The table below lists the density of states near the Fermi level and defect formation energy of 6 point defects in crystals that contain silicon, all calculated with PBE in SIESTA 5.4.2.

| crystal | crystal structure | defect | DOS within 0.4 eV of the Fermi level (states/eV per atom) | defect formation energy (eV) |
|---|---|---|---|---|
| CaNi2Si2 | I4/mmm | Ca vacancy, cell of 24 atoms | 0.6 | 3.800 |
| LaRu2Si2 | I4/mmm | Ru vacancy, cell of 24 atoms | 0.6 | 2.548 |
| TiTaSi2 | R-3m | H interstitial, cell of 29 atoms | 0.6 | 0.877 |
| Ti3WSi4 | Pmm2 | Si-on-Ti antisite (site 3 of 3), −0.5% biaxial strain in the (001) plane, cell of 32 atoms | 0.6 | 2.105 |
| Li15Si4 | I-43d | Si interstitial, cell of 39 atoms | 0.2 | 1.353 |
| Si7Ge2C5 | Cm | Ge vacancy (site 1 of 2), cell of 27 atoms | 0.1 | 0.488 |

The defect formation energy runs from 0.488 eV for the Ge vacancy in Si7Ge2C5 up to 3.800 eV for the Ca vacancy in CaNi2Si2. On the whole, defect formation energy goes up with density of states near the Fermi level: where the density of states near the Fermi level is higher, the defect formation energy tends to be higher too. Compare the H interstitial in TiTaSi2 and the Si interstitial in Li15Si4: the H interstitial in TiTaSi2 has a density of states near the Fermi level of 0.6 states/eV per atom and the Si interstitial in Li15Si4 one of 0.2 states/eV per atom, so the H interstitial in TiTaSi2 has the higher density of states near the Fermi level. Its defect formation energy is lower, though: 0.877 eV for the H interstitial in TiTaSi2, 1.353 eV for the Si interstitial in Li15Si4.

Defect energies are given for neutral defects, with atoms exchanged with the pure elements.